For 8 crystals of space group P-4m2 that contain carbon, the mean nearest-neighbour distance and density listed here were calculated with MACE-MPA-0, using MACE. Unlike the other columns, the mean atomic mass comes from the formula, not from the calculations.

<table>
<tr><th>crystal</th><th>mean nearest-neighbour distance (Å)</th><th>density (g/cm³)</th><th>mean atomic mass (u)</th></tr>
<tr><td>ScInHgC2</td><td>2.427</td><td>7.17</td><td>77</td></tr>
<tr><td>ScZnTlC2</td><td>2.296</td><td>6.87</td><td>68</td></tr>
<tr><td>Ga2Fe3Mo3C2</td><td>2.109</td><td>8.32</td><td>62</td></tr>
<tr><td>ScZnInC2</td><td>2.271</td><td>5.38</td><td>50</td></tr>
<tr><td>Cr3Ga2Fe3C2</td><td>2.059</td><td>7.22</td><td>49</td></tr>
<tr><td>ScZnGaC2</td><td>2.238</td><td>4.83</td><td>41</td></tr>
<tr><td>ScZnAlC2</td><td>2.226</td><td>3.95</td><td>32</td></tr>
<tr><td>GeSnC14</td><td>1.656</td><td>5.05</td><td>22</td></tr>
</table>

- In general, a larger mean nearest-neighbour distance goes together with a higher mean atomic mass, though not in every case.
- For ScZnGaC2, the mean nearest-neighbour distance of 2.238 Å exceeds the 2.109 Å of Ga2Fe3Mo3C2, yet its mean atomic mass is lower, 41 u against 62 u, contrary to the trend.
- In the comparison of ScZnAlC2 with Cr3Ga2Fe3C2, the tendency is also broken. Here ScZnAlC2 shows the larger mean nearest-neighbour distance, 2.226 Å as opposed to 2.059 Å, but a mean atomic mass of 32 u that is lower than the 49 u of Cr3Ga2Fe3C2.
- In the series ScZnAlC2 2.226 Å, ScZnGaC2 2.238 Å, ScZnInC2 2.271 Å, ScZnTlC2 2.296 Å, the mean nearest-neighbour distance increases steadily from one member to the next.